# Overview of bulk modulus, formation energy, Young's modulus and minimum optical phonon frequency in crystals of three elements

Each row below is one of 19 crystals of three elements, with its bulk modulus, formation energy, Young's modulus and minimum optical phonon frequency as calculated by MACE using MACE-MPA-0.

| crystal | structure | bulk modulus (GPa) | formation energy (eV/atom) | Young's modulus (GPa) | min. optical phonon at Γ (cm⁻¹) |
|---|---|---|---|---|---|
| GaCuO2 | P3m1 | 39.27 | -1.1616 | 42 | 58 |
| Li2CeP2 | P4/nmm | 51.10 | -0.8940 | 74 | 81 |
| In5As4N | R3m | 59.24 | -0.0639 | 53 | 29 |
| AuRhBi4 | I422 | 71.04 | -0.0349 | 29 | 19 |
| RbRu2Ge2 | Fddd | 78.99 | -0.0630 | 76 | 62 |
| Al6SbN5 | Cm | 96.28 | -1.0346 | 127 | 81 |
| Pd2SiGe | Pmc2_1 | 123.43 | -0.4908 | 132 | 79 |
| MgHfO3 | C2/m | 126.85 | -3.3060 | 138 | 69 |
| Zr4PtSi3 | Pm | 136.92 | -0.9494 | 184 | 93 |
| ZrPtGe | half-Heusler | 164.29 | -1.0037 | 150 | 171 |
| NbAlO4 | I4_1/a | 178.37 | -2.8437 | 113 | 157 |
| PdMoSi | half-Heusler | 181.18 | 0.1196 | 128 | 218 |
| NbNi2Ge | Pmmn | 184.18 | -0.3514 | 166 | 71 |
| MnCo2Ni5 | Cmmm | 189.21 | -0.0091 | 252 | 115 |
| Fe3Co2Ni | P4/mmm | 190.64 | -0.0110 | 210 | 135 |
| HfWSi4 | P2/c | 198.82 | -0.3374 | 272 | 91 |
| Fe3Ni8Pt | C2/m | 215.76 | -0.1093 | 263 | 102 |
| GaRh5P | P4/mmm | 220.86 | -0.4127 | 216 | 81 |
| Ti3NbN4 | P4/mmm | 262.66 | -1.5711 | 362 | 97 |

If you sort by bulk modulus, Ti3NbN4 comes out on top with 262.66 GPa, while GaCuO2 sits at the bottom with 39.27 GPa. On the whole, bulk modulus and Young's modulus rise together here: a higher bulk modulus usually comes with a higher Young's modulus. An example that goes the other way: the bulk modulus of NbAlO4 (178.37 GPa) is higher than that of Pd2SiGe (123.43 GPa), and still NbAlO4 has a lower Young's modulus, 113 GPa compared with 132 GPa. PdMoSi likewise does not follow the tendency when set against Zr4PtSi3. With 181.18 GPa, its bulk modulus is higher than the 136.92 GPa of Zr4PtSi3, while its Young's modulus is lower, at 128 GPa compared with 184 GPa. If you split the table, the 3 crystals that contain niobium come to a mean bulk modulus of 208.40 GPa, compared with 133.99 GPa for the rest.